I ran PBEsol calculations in VASP for 12 crystals of space group P6_422, and the table gives their mean nearest-neighbour distance and formation energy. The mean atomic mass in the table is not a result of the calculations. It follows from the formula of each crystal.

| crystal | mean nearest-neighbour distance (Å) | mean atomic mass (u) | formation energy (eV/atom) |
|---|---|---|---|
| FePO4 | 1.5891 | 25.14 | -1.8571 |
| TaSi2 | 2.5661 | 79.04 | -0.5796 |
| WSn2 | 2.8894 | 140.42 | 0.4167 |
| TaRu2 | 2.6410 | 127.70 | -0.0129 |
| GeO2 | 1.7361 | 34.88 | -1.6344 |
| CrC2 | 1.9782 | 25.34 | 1.0784 |
| VSn2 | 2.8517 | 96.12 | 0.0639 |
| SnO2 | 1.9341 | 50.24 | -1.2927 |
| VGa2 | 2.5620 | 63.46 | -0.0650 |
| WSi2 | 2.5623 | 80.00 | -0.3813 |
| VGe2 | 2.5767 | 65.40 | -0.2646 |
| NbSi2 | 2.5712 | 49.69 | -0.6650 |

The mean nearest-neighbour distance is largest for WSn2 (2.8894 Å) and smallest for FePO4 (1.5891 Å). Crystals with a larger mean nearest-neighbour distance mostly have a higher mean atomic mass as well. VGe2 does not follow this: its mean nearest-neighbour distance is larger than that of WSi2 (2.5767 Å against 2.5623 Å), yet its mean atomic mass is lower (65.40 u against 80.00 u).